A table of Fermi velocity, bulk modulus and maximum atomic spin moment for crystals of the CsCl type

Below are the Fermi velocity, bulk modulus and maximum atomic spin moment of 6 crystals of the CsCl type, obtained from r2SCAN calculations in the unnamed code.

| crystal | mean Fermi velocity (×10⁵ m/s) | bulk modulus (GPa) | max. spin moment of an atom (μB) |
|---|---|---|---|
| MnAg | 8.475 | 95.55 | 4.219 |
| MnAu | 9.293 | 121.87 | 4.208 |
| FeMo | 4.241 | 200.09 | 2.576 |
| TiCo | 4.192 | 160.83 | 1.392 |
| CoGe | 8.028 | 173.58 | 0.997 |
| TiCu | 3.829 | 139.91 | 0.669 |

Ordered by Fermi velocity, the crystals fall roughly into the same order of maximum atomic spin moment. One departure from this trend concerns MnAu and MnAg. Although the Fermi velocity of MnAu is higher (9.293 ×10⁵ m/s versus 8.475 ×10⁵ m/s), its maximum atomic spin moment is smaller (4.208 μB versus 4.219 μB).